# Computed elastic constant C11 and density across crystals that contain selenium

The table below lists elastic constant C11 and density for 7 crystals that contain selenium, all calculated with N12 in VASP.

| crystal | structure | C11 (GPa) | density (g/cm³) |
|---|---|---|---|
| AlCd2AgSe4 | I-42m | 68.20 | 5.3 |
| AlCd2AuSe4 | I-42m | 71.43 | 6.1 |
| LiGaSe2 | I-42d | 56.14 | 4.2 |
| LiAlCd2Se4 | I-42m | 59.11 | 4.7 |
| Ca2InAgSe4 | I-42m | 42.52 | 4.1 |
| Sb2SeO2 | I4/mmm | 171.57 | 7.2 |
| Mg2InAgSe4 | I-42m | 60.83 | 4.6 |

The highest density in the table belongs to Sb2SeO2 at 7.2 g/cm³, and the lowest to Ca2InAgSe4 at 4.1 g/cm³. There is a tendency for elastic constant C11 and density to rise together: where the elastic constant C11 is higher, the density is usually higher too. Compare Mg2InAgSe4 with LiAlCd2Se4: Mg2InAgSe4 has the higher elastic constant C11, 60.83 GPa against 59.11 GPa, while its density of 4.6 g/cm³ is lower than the 4.7 g/cm³ of LiAlCd2Se4.